### Calculated net spin moment per atom, volume per atom and band gap for crystals with the spinel structure

I ran PBEsol calculations in GPAW on 12 crystals with the spinel structure to get their net spin moment per atom, volume per atom and band gap. The table gives the results. With PBEsol, the calculated band gaps usually come out smaller than the measured values.

| crystal | net moment per atom (μB) | volume per atom (Å³) | band gap (eV) |
|---|---|---|---|
| MnRh2O4 | 0.0 | 11.30 | 0.567 |
| Ti2MnO4 | 0.5 | 10.91 | 0.000 |
| Ni2CuO4 | 0.1 | 9.48 | 0.000 |
| In2NiS4 | 0.2 | 19.93 | 0.000 |
| In2FeO4 | 0.6 | 12.83 | 0.000 |
| MnFe2O4 | 0.7 | 10.40 | 0.000 |
| MgCr2O4 | 0.9 | 10.36 | 0.774 |
| MnCr2O4 | 1.6 | 10.66 | 0.435 |
| Al2CoO4 | 0.0 | 9.53 | 0.843 |
| V2MnO4 | 0.1 | 10.58 | 0.000 |
| Fe2SiO4 | 1.1 | 9.79 | 0.000 |
| VCr2O4 | 1.2 | 10.47 | 0.000 |

The largest volume per atom here belongs to In2NiS4, at 19.93 Å³. At the other end is Ni2CuO4, with 9.48 Å³. As far as I can tell, the volume per atom and the band gap vary independently in this table. MgCr2O4 and VCr2O4 are almost equal in volume per atom, at 10.36 Å³ and 10.47 Å³. Their band gaps, 0.774 eV and 0.000 eV, are not.